Calculated volume per atom, density and band gap of crystals that contain chlorine

The following table summarizes the volume per atom, density and band gap of 12 crystals that contain chlorine, as calculated with GPAW 26.7.0 at the r2SCAN level.

```
crystal                     volume per atom (Å³)  density (g/cm³)  band gap (eV)
Li2HCl (R-3m)                             13.206             1.58          4.645
CuCl (rock salt)                          16.469             4.99          0.852
LiCl (NiAs type)                          17.723             1.99          5.827
LaCl3 (Fm-3m)                             22.453             4.53          2.931
BaLiCl3 (cubic perovskite)                23.202             3.59          4.793
Rb2WCl6 (Fm-3m)                           27.209             3.85          0.000
Cs2AgPCl6 (Fm-3m)                         27.375             3.74          1.124
Cd2PCl (P3m1)                             27.906             4.34          0.000
CsCdCl3 (cubic perovskite)                28.952             4.03          2.457
Tl2AgBiCl6 (Fm-3m)                        30.300             5.14          2.050
CsK3Cl4 (Pm-3m)                           34.570             2.35          5.276
Y3BiCl12 (Im-3m)                          37.086             2.52          4.241
```

Averaged over the 3 crystals that contain lithium, the band gap is 5.088 eV. For the rest of the table, the average is 2.103 eV. On the whole, crystals with a higher density are found to have a smaller band gap.

An exception is found for Tl2AgBiCl6 and Rb2WCl6. The density of Tl2AgBiCl6 is higher (5.14 g/cm³ against 3.85 g/cm³), yet its band gap is larger (2.050 eV against 0.000 eV). Likewise, LaCl3 has a higher density than Cs2AgPCl6 (4.53 g/cm³ and 3.74 g/cm³, respectively), yet the band gap of LaCl3 is larger (2.931 eV compared with 1.124 eV).